# Crystals that contain vanadium: shear modulus, maximum atomic spin moment, density and elastic constant C12

Here are 7 crystals that contain vanadium with their shear modulus, maximum atomic spin moment, density and elastic constant C12. These values come from PBEsol calculations run in the unnamed code.

```
crystal,structure,shear modulus (GPa),max. spin moment of an atom (μB),density (g/cm³),C12 (GPa)
VCdO3,P4mm,17.5,0.34,5.9,99.22
V2AgSb3,P-4m2,59.2,0.95,8.3,100.85
TiVO4,P-42_1m,103.9,0.72,4.5,213.18
Ti2VPt,Heusler,70.4,0.79,9.7,129.80
V2AlFe3,P4/mmm,113.2,0.84,7.2,162.83
VAu,P4/nmm,41.7,0.36,13.7,194.06
Hf3VN4,Pm-3m,173.5,1.32,12.2,96.94
```

The highest shear modulus in the table belongs to Hf3VN4 (173.5 GPa). The lowest belongs to VCdO3 (17.5 GPa). As a rough rule, crystals with a larger maximum atomic spin moment here also tend to have a higher shear modulus, though not in every case. V2AgSb3 and TiVO4 go against the trend. The maximum atomic spin moment is larger for V2AgSb3 (0.95 μB versus 0.72 μB), but the shear modulus of V2AgSb3 (59.2 GPa) is lower than that of TiVO4 (103.9 GPa).